Each row below is one of 9 point defects in crystals that contain calcium, with its density of states near the Fermi level, distance to the site's neighbours and change in volume per atom as calculated by VASP 6.6.1 using r2SCAN.

| crystal | crystal structure | defect | DOS within 0.4 eV of the Fermi level (states/eV per atom) | mean distance to neighbours (Å) | change in volume (%) |
|---|---|---|---|---|---|
| CaLaCd2 | Heusler | 12.5% Sc | 0.68 | 3.2207 | -1.4 |
| CaPd2 | cubic Laves | 12.5% Na | 0.44 | 3.1975 | -0.7 |
| CaHg | CsCl type | In-doped, cell of 32 atoms | 0.55 | 3.2972 | 0.5 |
| CaCo2As2 | I4/mmm | Cu-doped, cell of 25 atoms | 0.47 | 2.4259 | 0.9 |
| CaSi2 | R-3m | Sr-doped, cell of 24 atoms | 0.15 | 3.1349 | 1.4 |
| CaN2 | I4/mmm | 10% C | 0.42 | 1.2047 | 2.0 |
| CaAu2Ge2 | I4/mmm | Sb-doped, cell of 25 atoms | 0.28 | 2.8277 | 2.5 |
| CaSiGe | R3m | 25% Sb | 0.33 | 2.6554 | 3.1 |
| CaNi3O4 | Pm-3n | S-doped, cell of 32 atoms | 0.32 | 2.0828 | 3.8 |

Of all entries, CaN2 with 10% C has the smallest distance to the site's neighbours and In-doped CaHg the largest, at 1.2047 Å and 3.2972 Å respectively. Crystals with a larger change in volume per atom tend to have a smaller distance to the site's neighbours, though not in every case. An example that goes the other way: the change in volume per atom of Sb-doped CaAu2Ge2 (2.5 %) is larger than that of Cu-doped CaCo2As2 (0.9 %), and still Sb-doped CaAu2Ge2 has a larger distance to the site's neighbours, 2.8277 Å compared with 2.4259 Å.